### Results for crystals of space group I4_1md: elastic constant C33, Poisson's ratio and mean nearest-neighbour distance

The table below gives the elastic constant C33, Poisson's ratio and mean nearest-neighbour distance of 10 crystals of space group I4_1md, all calculated with PBEsol in VASP 6.6.1.

```
crystal   C33 (GPa)  Poisson's ratio  mean nearest-neighbour distance (Å)
IrSnO4          478            0.339                                 2.00
TiMoC           289            0.325                                 2.03
TiWN            358            0.292                                 2.07
Ga2TeSe2         40            0.221                                 2.45
MoAs            260            0.307                                 2.54
TaAs            254            0.285                                 2.60
CaPdTe          142            0.379                                 2.80
BaAlGe          114            0.212                                 2.83
SrPdTe          129            0.338                                 2.87
BaPdTe          119            0.317                                 2.94
```

In most cases a larger mean nearest-neighbour distance goes with a lower elastic constant C33, although there are exceptions. There are exceptions, such as CaPdTe compared with Ga2TeSe2. The mean nearest-neighbour distance is larger for CaPdTe, at 2.80 Å rather than 2.45 Å, and yet the elastic constant C33 is higher, at 142 GPa rather than 40 GPa.